We calculated the densities of states near the Fermi level of 11 crystals that contain hafnium with RPBE in Quantum ESPRESSO. The results are collected in the table. The structures used here had been relaxed with PBE in a previous step. Unlike the other columns, the mean atomic mass requires no calculation beyond the formula.

| crystal | mean atomic mass (u) | DOS within 0.2 eV of the Fermi level (states/eV per atom) |
|---|---|---|
| HfNi3 (P6_3/mmc) | 88.6 | 0.251 |
| ZrHfN2 (Pmmn) | 74.4 | 0.315 |
| Hf2RuN3 (I4/mmm) | 83.3 | 0.339 |
| Hf2NiRu (P4/mmm) | 129.2 | 0.725 |
| Hf3NbN4 (R-3m) | 85.6 | 0.339 |
| Hf2TiN3 (I4/mmm) | 74.5 | 0.341 |
| HfNbO4 (P-4m2) | 55.9 | 0.668 |
| HfNbC2 (P4/mmm) | 73.9 | 0.301 |
| Hf2Ti3N5 (R-3m) | 57.1 | 0.415 |
| HfVCN (P4/mmm) | 63.9 | 0.667 |
| HfTiSiGe (Pmm2) | 81.8 | 0.465 |

The highest density of states near the Fermi level belongs to Hf2NiRu (0.725 states/eV per atom). The lowest belongs to HfNi3 (0.251 states/eV per atom). For these crystals, the mean atomic mass and the density of states near the Fermi level appear unrelated.